**Maximum gap near the Fermi level and outward shift of the neighbours across a set of point defects in crystals that contain sulfur**

We calculated the maximum gap near the Fermi level and outward shift of the neighbours of 13 point defects in crystals that contain sulfur with r2SCAN+rVV10, running the calculations in the unnamed code. The table gathers the results.

| crystal | crystal structure | defect | max. gap near the Fermi level (eV) | mean outward shift of neighbours (Å) |
|---|---|---|---|---|
| Pb2SeS | P2/m | Pb vacancy (site 2 of 4), cell of 23 atoms | 0.7 | 0.097 |
| PbS | – | Pb vacancy, sheet, cell of 35 atoms | 2.1 | 0.104 |
| ZrSnS4 | P2/m | S vacancy (next to 2 Sn and 1 Zr), cell of 23 atoms | 0.7 | 0.152 |
| W2Mo2Se3S5 | P3m1 | Mo-on-W antisite (next to 3 S and 3 Se), cell of 48 atoms | 0.4 | 0.001 |
| SnS2 | CdI2 type | S vacancy, +1.6% biaxial strain in the (0001) plane, cell of 26 atoms | 0.8 | 0.077 |
| ZnCdSeS | Pmm2 | Se-on-S antisite, +0.75% biaxial strain in the (100) plane, cell of 32 atoms | 1.4 | 0.089 |
| WMoSe2S2 | P3m1 | S-on-Se antisite (site 3 of 4), cell of 36 atoms | 0.6 | -0.033 |
| PtSn2Se3S3 | Cm | Se vacancy (site 1 of 3), cell of 35 atoms | 0.6 | 0.104 |
| GeSnSeS | Pm | S vacancy (next to 2 Ge and 1 Sn), cell of 31 atoms | 0.6 | -0.050 |
| W4Se7S | Pm | Se vacancy (site 5 of 7), cell of 23 atoms | 0.6 | -0.070 |
| CdHgS2 | R3m | S vacancy (next to 1 Cd and 3 Hg), cell of 27 atoms | 1.3 | -0.368 |
| Rb4Ni3Pd3S8 | C2 | Ni-on-Pd antisite (site 3 of 3), cell of 36 atoms | 1.1 | -0.133 |
| ZrPtTeS3 | P3m1 | S-on-Te antisite, cell of 24 atoms | 0.4 | -0.051 |

For outward shift of the neighbours, the table runs from -0.368 Å for the S vacancy in CdHgS2 up to 0.152 Å for the S vacancy in ZrSnS4. If you look for a link between maximum gap near the Fermi level and outward shift of the neighbours here, you will not find a clear one.